We calculated the maximum atomic spin moment and maximum gap near the Fermi level of 8 point defects in crystals that contain oxygen with r2SCAN, running the calculations in VASP. The table gathers the results. The geometry of each crystal comes from an earlier relaxation with PBE, a separate method.

```
crystal    crystal structure                                            defect  max. spin moment of an atom (μB)  max. gap near the Fermi level (eV)
In2O3                   Ia-3        In vacancy (site 2 of 2), cell of 39 atoms                               0.3                                 1.3
Li2NbBiO6                R-3                        Zr-doped, cell of 40 atoms                               0.1                                 1.4
LaCuO2                  R-3m                                            25% Zn                               0.1                                 2.0
MgO                rock salt                        Fe-doped, cell of 54 atoms                               3.6                                 2.3
Y2TaNbO8                  C2  Nb-on-Y antisite (site 2 of 2), cell of 24 atoms                               1.4                                 2.8
YTaO4                   C2/m                                            25% Hf                               0.4                                 3.9
Al2O3                    R3m                        Zn-doped, cell of 35 atoms                               0.2                                 4.5
CsClO4                 F-43m                      Cs vacancy, cell of 23 atoms                               0.1                                 6.1
```

Scanning the maximum gap near the Fermi level column, you will find the largest value for the Cs vacancy in CsClO4, at 6.1 eV, and the smallest for the In vacancy in In2O3, at 1.3 eV. If you look for a link between maximum atomic spin moment and maximum gap near the Fermi level here, you will not find a clear one.